### Estimated Vickers hardness, Poisson's ratio and volume per atom across crystals of space group Cm

The table below lists the estimated Vickers hardness, Poisson's ratio and volume per atom of 14 crystals of space group Cm, all calculated with PET-OMat-S in UPET.

| crystal | estimated Vickers hardness (GPa) | Poisson's ratio | volume per atom (Å³) |
|---|---|---|---|
| Al2PN | 10.0 | 0.2656 | 15.0 |
| Si6Ge3C | 9.3 | 0.2147 | 19.1 |
| AlGa2In2As5 | 4.8 | 0.2581 | 25.9 |
| Si4Ge5Sn | 6.7 | 0.2196 | 23.4 |
| Al2In4As3P3 | 4.7 | 0.2726 | 25.8 |
| AlGa4As5 | 5.9 | 0.2367 | 23.8 |
| AlIn6As5N2 | 4.5 | 0.2896 | 24.2 |
| Al3InSb3As | 3.9 | 0.2740 | 29.8 |
| AlIn2BP4 | 6.0 | 0.2759 | 20.8 |
| Al4As3P | 6.3 | 0.2482 | 22.8 |
| AlB3As2P2 | 12.3 | 0.2126 | 14.9 |
| AlGa3Sb2P2 | 5.4 | 0.2390 | 25.2 |
| Si4SnC5 | 23.1 | 0.1752 | 11.5 |
| Si11Sn | 8.2 | 0.2227 | 21.5 |

Going up in Poisson's ratio, the estimated Vickers hardness mostly goes down: a higher Poisson's ratio tends to come with a lower estimated Vickers hardness. One exception is Al2PN compared with AlGa4As5: the Poisson's ratio of Al2PN is higher (0.2656 against 0.2367), but its estimated Vickers hardness is higher, at 10.0 GPa against 5.9 GPa. AlIn2BP4 also goes against the trend when compared with AlGa2In2As5. Its Poisson's ratio is higher at 0.2759 against 0.2581, while its estimated Vickers hardness is higher at 6.0 GPa against 4.8 GPa. The Poisson's ratio ranges from 0.1752 for Si4SnC5 up to 0.2896 for AlIn6As5N2.